**Computed maximum shift of a host atom, defect formation energy and density of states near the Fermi level, niobium vacancies**

Listed below are 12 niobium vacancies with their maximum shift of a host atom, defect formation energy and density of states near the Fermi level. All values were calculated with PBEsol, using the unnamed code.

| crystal | crystal structure | defect | max. shift of a host atom (Å) | defect formation energy (eV) | DOS within 0.4 eV of the Fermi level (states/eV per atom) |
|---|---|---|---|---|---|
| Nb3S4 | P6_3/m | Nb vacancy, cell of 27 atoms | 0.2 | −0.4 | 0.4 |
| Nb3Ag | P2/m | Nb vacancy (site 1 of 2), cell of 31 atoms | 0.1 | 2.3 | 0.9 |
| TaNbAl6 | Cmmm | Nb vacancy, −0.75% biaxial strain in the (010) plane, cell of 31 atoms | 0.1 | 2.5 | 0.2 |
| Ta7Nb9 | Pm-3m | Nb vacancy (next to 1 Nb and 7 Ta), cell of 31 atoms | 0.1 | 3.1 | 1.3 |
| Ta6Nb | R-3 | Nb vacancy, cell of 34 atoms | 0.1 | 3.2 | 1.3 |
| Nb3Ru | P4/mmm | Nb vacancy (next to 4 Nb and 4 Ru), cell of 31 atoms | 0.1 | 3.4 | 0.8 |
| Ta3Nb4VN8 | Cm | Nb vacancy (site 3 of 4), cell of 31 atoms | 0.1 | 3.7 | 0.3 |
| TaNbW2 | P2/m | Nb vacancy, cell of 31 atoms | 0.1 | 3.9 | 0.7 |
| Nb5W2 | I4/mmm | Nb vacancy (site 2 of 3), cell of 34 atoms | 0.1 | 3.9 | 1.0 |
| Ta2NbC3 | P-3m1 | Nb vacancy, cell of 23 atoms | 0.1 | 4.8 | 0.3 |
| TaNb2C3 | P2/m | Nb vacancy (site 3 of 3), cell of 23 atoms | 0.1 | 5.0 | 0.3 |
| TaNbP2 | Imm2 | Nb vacancy, cell of 31 atoms | 0.0 | 5.1 | 0.5 |

Crystals with a larger maximum shift of a host atom mostly have a lower defect formation energy. The 8 crystals that contain tantalum have a mean defect formation energy of 3.9 eV. The others average 2.3 eV. The lowest defect formation energy is that of the Nb vacancy in Nb3S4, −0.4 eV. The highest is that of the Nb vacancy in TaNbP2, 5.1 eV. All defects are taken as neutral, with energies referred to the pure elements as the source and sink of atoms.